Here we have 11 films that contain fluorine, and for each of them the surface energy, electron affinity, ionisation energy and minimum direct gap as calculated with PBEsol. The calculations were run in VASP.

| crystal | crystal structure | film | surface energy (J/m²) | electron affinity (eV) | ionisation energy (eV) | minimum direct gap (eV) |
|---|---|---|---|---|---|---|
| RbSO2F(001) | P2_1/m | 6.8 Å | 0.1 | 1.92 | 6.33 | 4.42 |
| LiSbBr2F2(100) | Pmn2_1 | 3.9 Å | 0.1 | 3.77 | 6.79 | 3.02 |
| CsKSiF6(110) | F-43m | 9.1 Å | 0.1 | 1.36 | 7.99 | 6.63 |
| Cs2PdF6(110) | Fm-3m | 12.6 Å | 0.1 | 5.10 | 7.12 | 2.02 |
| BaIF(100) | P4/nmm | 4.6 Å | 0.2 | 2.26 | 6.42 | 4.16 |
| Li2TiF6(001) | P4_2/mnm | 13.4 Å | 0.2 | 3.68 | 8.33 | 4.66 |
| LiF(001) | rock salt | 10.0 Å | 0.4 | 0.72 | 7.67 | 7.05 |
| BaCaF4(11-20) | R-3m | 10.3 Å | 0.4 | 0.80 | 6.33 | 5.53 |
| SrCaF4(101) | P4/mmm | 6.5 Å | 0.4 | 1.33 | 7.71 | 6.39 |
| RbLiF2(001) | C2/c | 7.7 Å | 0.4 | 0.85 | 6.07 | 5.23 |
| CaCdF4(11-20) | R-3m | 3.8 Å | 0.5 | 3.10 | 7.47 | 4.47 |

The electron affinity and the minimum direct gap tend to run against each other. Where the electron affinity is larger, the minimum direct gap is mostly smaller. The tendency does not always hold. For CsKSiF6(110) the electron affinity is 1.36 eV, for BaCaF4(11-20) it is 0.80 eV. The minimum direct gap of CsKSiF6(110) is 6.63 eV, which is larger than the 5.53 eV of BaCaF4(11-20). The electron affinity spans from 0.72 eV for LiF(001) up to 5.10 eV for Cs2PdF6(110).